Computed values of formation energy and density of states near the Fermi level for crystals that contain niobium

The following table contains formation energy and density of states near the Fermi level for 12 crystals that contain niobium. The values were calculated with VASP 6.6.1 at the PBEsol level. Unlike the other values, the mean atomic mass follows from the chemical formula.

```
crystal     structure  formation energy (eV/atom)  mean atomic mass (u)  DOS within 0.2 eV of the Fermi level (states/eV per atom)
Li2NbOsS6         R-3                       -0.65                 48.94                                                        0.7
BaSrNb2O6      P4/mmm                       -2.98                 50.68                                                        0.2
HfTi2NbN4        P4mm                       -1.76                 52.89                                                        0.4
Nb2CN           P-3m1                       -0.98                 52.96                                                        0.4
SrNb2PbO6      P4/mmm                       -2.54                 57.66                                                        0.3
HfNb2VN4         P2/m                       -1.38                 58.91                                                        0.5
TaNb4N5          I4/m                       -1.22                 62.26                                                        0.4
Nb2V2SiGe        P4mm                       -0.59                 64.74                                                        0.5
Nb5Se2S2         C2/m                       -0.90                 76.29                                                        0.5
HfTa2Nb2N5     I4/mmm                       -1.33                 79.62                                                        0.4
Nb2Cd3As4       P-43m                        0.09                 91.41                                                        0.7
Nb3Ru4Mo         Pmmm                       -0.07                 97.37                                                        1.2
```

The formation energy ranges from -2.98 eV/atom for BaSrNb2O6 to 0.09 eV/atom for Nb2Cd3As4. Crystals with a higher formation energy tend to have a higher density of states near the Fermi level as well. This tendency is not followed by Nb2CN and HfNb2VN4. Although Nb2CN has the higher formation energy (-0.98 eV/atom against -1.38 eV/atom), its density of states near the Fermi level is lower (0.4 states/eV per atom against 0.5 states/eV per atom).